# Films with (10-10) faces compared by minimum direct gap, ionisation energy and electron affinity

The table lists the minimum direct gap, ionisation energy and electron affinity of 6 films with (10-10) faces, calculated with WC in GPAW. Each structure was first relaxed with r2SCAN.

| crystal | crystal structure | film | minimum direct gap (eV) | ionisation energy (eV) | electron affinity (eV) |
|---|---|---|---|---|---|
| ZnO(10-10) | wurtzite | 11.4 Å | 0.86 | 5.8 | 4.9 |
| CdSe(10-10) | wurtzite | 15.2 Å | 0.97 | 5.7 | 4.7 |
| GaSb(10-10) | wurtzite | 3.7 Å | 1.56 | 5.0 | 3.8 |
| Mg3Zn2CdTe6(10-10) | P31m | 20.1 Å | 1.65 | 5.5 | 3.9 |
| SiC(10-10) | wurtzite | 10.7 Å, H-capped | 2.95 | 4.9 | 2.3 |
| MgS(10-10) | wurtzite | 7.0 Å | 3.30 | 6.5 | 3.3 |

The largest electron affinity belongs to ZnO(10-10) (4.9 eV), the smallest to SiC(10-10) (2.3 eV). Crystals with a larger minimum direct gap mostly have a smaller electron affinity. Compare Mg3Zn2CdTe6(10-10) and GaSb(10-10): the minimum direct gap is 1.65 eV against 1.56 eV, so larger for Mg3Zn2CdTe6(10-10), but the electron affinity of Mg3Zn2CdTe6(10-10), 3.9 eV, is larger than the 3.8 eV of GaSb(10-10).